### Calculated band gap, density and mean nearest-neighbour distance in crystals of four elements

Calculations with revPBE in SIESTA gave band gap, density and mean nearest-neighbour distance for 10 crystals of four elements. The table collects the results. The mean atomic mass is taken from the formula, not from the calculations.

| crystal | structure | band gap (eV) | mean atomic mass (u) | density (g/cm³) | mean nearest-neighbour distance (Å) |
|---|---|---|---|---|---|
| Ni2PtRuSi4 | Pm | 0.0 | 65.7 | 8.0 | 2.37 |
| Co2NiRuSi8 | C2/m | 0.0 | 41.9 | 5.0 | 2.34 |
| MgZnCd4O6 | Cm | 0.0 | 52.9 | 6.9 | 2.26 |
| YAl2InN4 | Pmmm | 0.7 | 39.2 | 5.5 | 2.26 |
| RbZr2InO6 | I-42m | 1.5 | 47.9 | 5.7 | 2.21 |
| NaLaHf2O6 | Cmmm | 2.9 | 61.5 | 7.3 | 2.20 |
| BaSrTi2O6 | R3m | 2.5 | 41.7 | 5.2 | 2.05 |
| Ba2Ti3PbO9 | P3m1 | 2.7 | 51.3 | 6.2 | 2.04 |
| Hf2SiPbO8 | I-4m2 | 1.7 | 60.0 | 7.7 | 1.92 |
| HfSiSnO6 | P2 | 3.2 | 46.8 | 3.8 | 1.79 |

The density is highest for Ni2PtRuSi4 (8.0 g/cm³). It is lowest for HfSiSnO6 (3.8 g/cm³). Crystals with a higher density mostly have a higher mean atomic mass as well. The rule has exceptions.

One exception is YAl2InN4. Its density of 5.5 g/cm³ exceeds the 3.8 g/cm³ of HfSiSnO6. Its mean atomic mass, 39.2 u, is nevertheless lower than the 46.8 u of HfSiSnO6. Density is mean atomic mass over volume per atom. The atoms of HfSiSnO6 are heavier than those of YAl2InN4. They also take up more room, 20.650 Å³ against 11.793 Å³. The larger volume makes HfSiSnO6 the less dense of the two.